Table of estimated Vickers hardnesses for crystals that contain germanium

Calculations with Tersoff in LAMMPS 22 Jul 2025 gave the estimated Vickers hardnesses of 9 crystals that contain germanium. The table shows the results. The mean atomic mass comes from the chemical formula, not from the calculations.

| crystal | mean atomic mass (u) | estimated Vickers hardness (GPa) |
|---|---|---|
| SiGe7 (P-43m) | 67.1 | 8.71 |
| Si3Ge5 (P-43m) | 55.9 | 8.64 |
| SiGe (Pm) | 50.4 | 8.47 |
| SiGe (P3m1) | 50.4 | 8.43 |
| SiGe (Pmma) | 50.4 | 8.43 |
| Si7Ge (P-43m) | 33.7 | 8.00 |
| Si9Ge (Imm2) | 32.5 | 7.96 |
| Si11Ge (C2) | 31.8 | 7.93 |
| Si11Ge (Pmm2) | 31.8 | 7.93 |

There is a trend between the mean atomic mass and the estimated Vickers hardness. Crystals with a higher mean atomic mass mostly show a higher estimated Vickers hardness.